## Calculated change in volume per atom, maximum gap near the Fermi level and distance to the site's neighbours for point defects in crystals that contain oxygen

This table covers 8 point defects in crystals that contain oxygen. The columns give change in volume per atom, maximum gap near the Fermi level and distance to the site's neighbours, calculated with PBEsol using the unnamed code.

| crystal | crystal structure | defect | change in volume (%) | max. gap near the Fermi level (eV) | mean distance to neighbours (Å) |
|---|---|---|---|---|---|
| GeBi2O5 | Cmc2_1 | Si-doped, cell of 32 atoms | -0.913 | 2.41 | 1.65 |
| SrSiO3 | C2/c | Sb-doped, cell of 30 atoms | 2.376 | 1.96 | 1.97 |
| Bi2SiO5 | Cmc2_1 | Se-doped, cell of 32 atoms | 6.113 | 2.28 | 2.20 |
| LiNbO2 | P6_3/mmc | As-doped, cell of 32 atoms | 10.772 | 1.17 | 2.48 |
| GaInO3 | P6_3/mmc | S-doped, cell of 30 atoms | 4.019 | 1.19 | 2.39 |
| ScAlBi2O6 | R3 | Ge-doped, cell of 30 atoms | -1.161 | 1.45 | 2.19 |
| NbGaO4 | C2/m | Se-doped, cell of 36 atoms | 3.625 | 1.96 | 2.37 |
| ZrO2 | rutile | F-doped, cell of 24 atoms | 1.121 | 3.74 | 2.28 |

The distance to the site's neighbours ranges from 1.65 Å for Si-doped GeBi2O5 to 2.48 Å for As-doped LiNbO2. Where the change in volume per atom is larger, the distance to the site's neighbours is usually larger too.

The tendency does not hold for Se-doped Bi2SiO5 and Se-doped NbGaO4. Se-doped Bi2SiO5 has a larger change in volume per atom (6.113 % vs. 3.625 %). Its distance to the site's neighbours is nonetheless smaller (2.20 Å vs. 2.37 Å). The mean distance to the site's neighbours is 2.01 Å among the 3 crystals that contain bismuth. It is 2.30 Å among the others.